**Calculated formation energy and maximum zone-centre phonon frequency without LO shift of crystals of space group P-4m2**

The table lists the formation energy and maximum zone-centre phonon frequency without LO shift of 9 crystals of space group P-4m2, calculated with PBE in VASP.

```
crystal,formation energy (eV/atom),"max. phonon at Γ, no LO shift (cm⁻¹)"
ZrHf3O8,-3.49,654
ZrHfO4,-3.47,640
YTaO4,-3.06,641
Zr2HfSnO8,-2.96,644
TaAlO4,-2.72,748
Cd2SeS,-0.62,236
Cu2SeO,-0.29,429
Na2InAgP2,-0.25,270
Hg2TeS,-0.11,194
```

Crystals with a higher maximum zone-centre phonon frequency without LO shift tend to have a lower formation energy. Compared with ZrHfO4, TaAlO4 has a higher maximum zone-centre phonon frequency without LO shift, 748 cm⁻¹ against 640 cm⁻¹, and nevertheless a higher formation energy, -2.72 eV/atom against -3.47 eV/atom. For the 6 crystals that contain oxygen, the formation energy averages -2.67 eV/atom, compared with -0.33 eV/atom for the rest.